### Sheets that contain zirconium, calculated minimum direct gap and ionisation energy

The minimum direct gap and ionisation energy shown here for 9 sheets that contain zirconium are calculated values. SIESTA was used, with LDA as the method. Prior to these calculations, the structures were relaxed with r2SCAN+D3(BJ).

| crystal | form | minimum direct gap (eV) | ionisation energy (eV) |
|---|---|---|---|
| Zr2HfSnS8 | 2 layers | 1.09 | 6.55 |
| ZrHfS4 | 3 layers | 0.98 | 6.56 |
| ZrHf2TiSe8 | 2 layers | 0.16 | 5.76 |
| Zr2PtSnS8 | 2 layers | 0.97 | 6.62 |
| ZrHfTiS6 | single layer | 1.01 | 6.30 |
| Zr2Hf3SeS9 | single layer | 0.96 | 6.31 |
| ZrHf4Se10 | single layer | 0.58 | 5.91 |
| ZrS2 | 2 layers | 1.52 | 6.48 |
| Zr2HfTiSe8 | single layer | 0.17 | 5.78 |

The highest ionisation energy in the table is found for Zr2PtSnS8 (6.62 eV), the lowest for ZrHf2TiSe8 (5.76 eV). In general, the ionisation energy is higher where the minimum direct gap is larger. ZrS2 and Zr2PtSnS8 go against this. Although the minimum direct gap of ZrS2 (1.52 eV) is larger than that of Zr2PtSnS8 (0.97 eV), a lower ionisation energy is obtained for ZrS2: 6.48 eV against 6.62 eV. The 6 crystals that contain sulfur have a mean ionisation energy of 6.47 eV, the others one of 5.82 eV.